The following maximum atomic spin moment and elastic constant C13 of 6 crystals of space group P4/mmm come from calculations I ran in the unnamed plane-wave code with r2SCAN.

```
crystal	max. spin moment of an atom (μB)	C13 (GPa)
Sc2GaCo	1.48	74.53
CrMoC2	2.09	111.44
Mn4Co3Pd	3.68	129.77
VAu3	2.10	129.83
Mn4Co3Ni	3.47	137.49
FeNiPd2	3.49	162.57
```

I find the largest value of elastic constant C13 for FeNiPd2, 162.57 GPa, and the smallest for Sc2GaCo, 74.53 GPa. As a rule, a larger maximum atomic spin moment goes with a higher elastic constant C13 in this table, with some exceptions. Mn4Co3Pd and Mn4Co3Ni go against this: Mn4Co3Pd has the larger maximum atomic spin moment of the two (3.68 μB against 3.47 μB), yet its elastic constant C13 is lower (129.77 GPa against 137.49 GPa).